## Mean nearest-neighbour distance and band gap of crystals of four elements

Using VASP with optB88-vdW, we obtained the mean nearest-neighbour distance and band gap of 15 crystals of four elements, listed below.

```
crystal     structure  mean nearest-neighbour distance (Å)  band gap (eV)
SiGe2SnO8        Immm                                1.863          1.735
Sc2TaNbO8          P2                                1.959          3.641
NaLiNb2O6          R3                                1.977          3.081
Al4SeC2S          I-4                                2.090          1.592
Ca2ScBiO6         R-3                                2.149          2.094
BaAlSiH          P3m1                                2.151          0.772
TiTaWN3            Pm                                2.169          0.000
Sr2ScBiO6         R-3                                2.185          1.933
MnAlCoSi        F-43m                                2.441          0.000
NiPd2PtGe4         Pm                                2.475          0.000
Ga2InSbAs2       P3m1                                2.540          0.000
BaGaGeF        P4/nmm                                2.663          0.000
HfW2Si3Ge3       I4mm                                2.687          0.000
InAuPd2Sn        P3m1                                2.722          0.000
Cs2SnPbCl6     P4/mmm                                3.021          1.345
```

The mean nearest-neighbour distance and the band gap broadly move in opposite directions: where the mean nearest-neighbour distance is larger, the band gap is mostly smaller. The trend does not hold for Cs2SnPbCl6 and TiTaWN3. Although Cs2SnPbCl6 has the larger mean nearest-neighbour distance (3.021 Å versus 2.169 Å), its band gap of 1.345 eV is larger than the 0.000 eV of TiTaWN3.

For the 5 crystals that contain oxygen, the band gap averages 2.497 eV. The other crystals average 0.371 eV. A similar mean nearest-neighbour distance does not mean a similar band gap: TiTaWN3 and Sr2ScBiO6 have 2.169 Å and 2.185 Å, but 0.000 eV and 1.933 eV.